A survey of crystals that contain phosphorus: computed volume per atom, formation energy and density

For 10 crystals that contain phosphorus, the volume per atom, formation energy and density listed in the table are results of calculations carried out with UPET 0.3.1 at the PET-OMAD-S level. The column of mean atomic masses derives from the formulas and not from the calculations. It should be kept in mind that such calculations cannot establish whether every one of these crystals can actually be made, and some are known only on paper.

| crystal | structure | mean atomic mass (u) | volume per atom (Å³) | formation energy (eV/atom) | density (g/cm³) |
|---|---|---|---|---|---|
| AlB5P2N4 | Cm | 17 | 11.13 | -0.575 | 2.5 |
| LiYAgP2 | Pmmm | 53 | 16.67 | -0.781 | 5.3 |
| Al3Ga4P7 | R3m | 41 | 20.26 | -0.472 | 3.4 |
| Al5GaP6 | Pmm2 | 33 | 20.41 | -0.540 | 2.6 |
| Al3GaAs3P | Pm | 51 | 22.21 | -0.427 | 3.8 |
| SrTaP2Br | Ima2 | 82 | 24.14 | -0.861 | 5.6 |
| SiSnPb2P4 | I-4 | 86 | 24.45 | 0.079 | 5.8 |
| GeSn2P4 | P2_1/m | 62 | 26.31 | 0.248 | 3.9 |
| Ga5Sb4P | R3m | 87 | 26.73 | -0.136 | 5.4 |
| GaInSbP | I-4m2 | 84 | 26.83 | -0.128 | 5.2 |

At one end of the range of formation energies stands GeSn2P4 with 0.248 eV/atom, at the other SrTaP2Br with -0.861 eV/atom. Taken together, the entries show the volume per atom growing with the formation energy in most cases, so that a higher formation energy mostly goes with a larger volume per atom.

A counterexample is provided by Al3Ga4P7, whose formation energy is higher than that of SrTaP2Br (-0.472 eV/atom against -0.861 eV/atom) while its volume per atom is smaller (20.26 Å³ against 24.14 Å³). Likewise, SiSnPb2P4 has a higher formation energy than Ga5Sb4P, with 0.079 eV/atom against -0.136 eV/atom, but its volume per atom of 24.45 Å³ is nonetheless smaller than that of Ga5Sb4P, which is 26.73 Å³.